This table collects 10 crystals of space group P4/mmm. Their elastic constant C13 and longitudinal speed of sound were calculated with CP2K at the PBE level. No calculation was needed for the mean atomic mass, because it is set by the formula of each crystal. The calculations do not tell us which of these crystals can be made, and a few of them have only been studied on paper.

```
crystal    mean atomic mass (u)  C13 (GPa)  longitudinal speed of sound (km/s)
ZrHfC2                    73.43     111.25                               7.038
CaZrSeO2                  48.45      26.91                               6.449
SrZrSeO2                  57.96      27.43                               6.017
ZrTiPb2O6                 64.95     100.67                               5.926
BaZrSeO2                  67.90      27.64                               5.644
MnPd                      80.68     124.70                               4.814
GaCd2Ni3                  78.44     105.98                               4.400
AgPt                     151.48     128.06                               3.764
Pt2SiGe                  122.72     150.74                               3.739
LaPd2Sn                  117.61      66.72                               3.541
```

The highest elastic constant C13 in this set belongs to Pt2SiGe (150.74 GPa). The lowest belongs to CaZrSeO2 (26.91 GPa). There is a general trend in the table for the elastic constant C13 to be higher where the mean atomic mass is higher. One exception is LaPd2Sn. Its mean atomic mass is higher than that of ZrHfC2 (117.61 u against 73.43 u), yet its elastic constant C13 is lower (66.72 GPa against 111.25 GPa). If you split the table, the 3 crystals that contain selenium come to a mean elastic constant C13 of 27.33 GPa, compared with 112.59 GPa for the rest.